The volume per atom, Young's modulus and bulk modulus of crystals that contain cadmium

This table contains the volume per atom, Young's modulus and bulk modulus of 17 crystals that contain cadmium. All values were obtained from calculations with MACE-MPA-0 in MACE 0.3.16.

```
crystal             structure  volume per atom (Å³)  Young's modulus (GPa)  bulk modulus (GPa)
Mg9ZnCd2O12              C2/m                 10.35                 209.69              145.93
ZnCd2CuGe2O8               Pm                 11.55                  94.41               72.80
VInCd2O6                 C2/m                 12.16                 169.62              160.47
ZnCd2O3                  Immm                 12.44                 127.35              136.42
Mg3CdCu4O8                 Pm                 12.53                  67.36              105.02
MnCdGeO4                 Imma                 12.66                 132.51              130.25
MgZn4CdO6                  P3                 13.02                  92.60              115.06
ZnCdSn4O10               Amm2                 14.10                 119.40              130.72
Nb4AlCdC2               P-6m2                 15.49                 183.77              140.27
Mg2CdAsP                 Pmm2                 21.03                  65.68               57.92
RbScCdN2                P-4m2                 22.00                  41.32               42.59
CdPbS2                 P4/mmm                 24.06                  65.92               54.23
CdS               zinc blende                 26.30                  38.97               51.40
Cd2Cu2Ag2GeSnSe8           C2                 26.38                  37.98               45.54
SrHfZnCd3Sb4               Pm                 26.85                  38.21               45.62
Cd6SeS5                  P3m1                 26.92                  38.36               48.80
CdBiS2I                  C2/m                 28.41                  35.40               26.17
```

Among these crystals, the volume per atom is largest for CdBiS2I (28.41 Å³) and smallest for Mg9ZnCd2O12 (10.35 Å³). The volume per atom and the Young's modulus tend to move in opposite directions: crystals with a larger volume per atom mostly show a lower Young's modulus. The tendency does not hold for Nb4AlCdC2 and ZnCd2CuGe2O8. The volume per atom is 15.49 Å³ for Nb4AlCdC2 and 11.55 Å³ for ZnCd2CuGe2O8, but the Young's modulus of Nb4AlCdC2, 183.77 GPa, is higher than the 94.41 GPa of ZnCd2CuGe2O8.